Here are 8 crystals of space group Pm. The columns show band gap and Debye temperature. These are calculated values. The method is PBEsol, and the program is the unnamed code.

| crystal | band gap (eV) | elastic Debye temperature (K) |
|---|---|---|
| Pd3PtSi4 | 0.00 | 388.7 |
| Ni3PtSi4 | 0.00 | 470.4 |
| Zr2TiPtSi4 | 0.00 | 343.9 |
| MgZnBi4O12 | 0.17 | 351.5 |
| Si7Ge | 0.20 | 562.0 |
| GaIn2B5N8 | 0.85 | 597.9 |
| Zr2HfSi3N8 | 2.00 | 396.4 |
| Si5SnN8 | 2.94 | 703.3 |

- Compare the Debye temperature with the band gap. Crystals with a higher Debye temperature mostly have a larger band gap too. This is a tendency, not a rule.
- An exception is Ni3PtSi4 compared with MgZnBi4O12. Its Debye temperature is higher: 470.4 K versus 351.5 K. Its band gap is smaller: 0.00 eV versus 0.17 eV.
- The same kind of exception appears with Si7Ge and Zr2HfSi3N8. Si7Ge has the higher Debye temperature of the two. It has 562.0 K, and Zr2HfSi3N8 has 396.4 K. The band gap of Si7Ge is nonetheless smaller. Si7Ge has 0.20 eV, and Zr2HfSi3N8 has 2.00 eV.
- Compare Pd3PtSi4 with Zr2HfSi3N8. The Debye temperature is almost equal, 388.7 K against 396.4 K. The band gap is not: 0.00 eV against 2.00 eV.
- Split the table into two groups. The 3 crystals that contain nitrogen have a mean band gap of 1.93 eV. The rest average 0.07 eV.

Measured band gaps are usually larger than those from PBEsol.